Band gap and density for crystals that contain caesium

Listed: band gap and density of 9 crystals that contain caesium. All values were calculated with LDA in VASP. Measured band gaps are usually larger than those calculated with LDA.

```
crystal                    band gap (eV)  density (g/cm³)
CsAu4Se3 (P4/mmm)                    0.0             10.4
CsPbCl3 (Pnma)                       3.0              4.9
CsZnBAs2O8 (P-1)                     3.6              4.3
CsSnI2Br (P4/mmm)                    0.0              4.7
CsYAl8 (C2/m)                        0.0              3.4
Cs8Mg4Sb3AsI4 (P1)                   1.0              4.1
CsSnF3 (cubic perovskite)            1.0              5.2
CsHg4As3 (P4/mmm)                    0.0              9.4
CsK2 (P6_3/mmc)                      0.0              1.6
```

The highest density in the table is found for CsAu4Se3 (10.4 g/cm³), the lowest for CsK2 (1.6 g/cm³). No tendency linking the density to the band gap can be made out from these values.